Below are calculated effective electron mass, layer spacing and mean nearest-neighbour distance for 8 sheets that contain sulfur. The values come from LDA calculations run in SIESTA.

| crystal | form | electron mass (mₑ) | layer spacing (Å) | mean nearest-neighbour distance (Å) |
|---|---|---|---|---|
| In2SeS | 3 layers | 0.152 | 8.1123 | 2.582 |
| GeSn2Se3S3 | 2 layers | 0.322 | 5.6495 | 2.559 |
| HfSeS | 3 layers | 0.355 | 5.8431 | 2.556 |
| ZrHf2S6 | 2 layers | 0.420 | 5.6353 | 2.513 |
| PtSnSe2S2 | 2 layers | 1.282 | 5.3345 | 2.463 |
| WS2 | 2 layers | 0.625 | 5.9616 | 2.394 |
| MoS2 | 3 layers | 0.697 | 5.9465 | 2.390 |
| Cu2WS4 | 3 layers | 0.583 | 4.7951 | 2.245 |

The largest effective electron mass belongs to PtSnSe2S2 and the smallest effective electron mass to In2SeS. Across the table, the mean nearest-neighbour distance largely falls as the effective electron mass rises. PtSnSe2S2 and Cu2WS4 do not follow this: PtSnSe2S2 has the larger effective electron mass (1.282 mₑ against 0.583 mₑ), but its mean nearest-neighbour distance is larger (2.463 Å against 2.245 Å).